The Debye temperature and formation energy given here for 9 crystals of space group Fmm2 are results of PET-OMat-S calculations carried out with UPET.

| crystal | elastic Debye temperature (K) | formation energy (eV/atom) |
|---|---|---|
| Si2SnC | 441 | 0.3928 |
| Co7Pt | 428 | −0.0260 |
| GaIn3As2N2 | 287 | 0.0305 |
| Al6Ag2AsP3Te4 | 264 | −0.4296 |
| Al6Ag2As3PTe4 | 243 | −0.4057 |
| MgZnCd2Se2S2 | 240 | −0.8270 |
| Zn2Cd2Se3S | 232 | −0.6664 |
| Na3SbSe2S2 | 182 | −0.7550 |
| Sr7CaIn2Bi2 | 150 | −0.5038 |

Where the formation energy is higher, the Debye temperature is usually higher too. This does not hold for Sr7CaIn2Bi2 and MgZnCd2Se2S2. The formation energy of Sr7CaIn2Bi2 is higher, −0.5038 eV/atom against −0.8270 eV/atom, while its Debye temperature is lower, 150 K against 240 K. For the 3 crystals that contain selenium, the formation energy averages −0.7495 eV/atom. The remaining crystals average −0.1570 eV/atom. Among the crystals listed, the formation energy is highest for Si2SnC at 0.3928 eV/atom and lowest for MgZnCd2Se2S2 at −0.8270 eV/atom.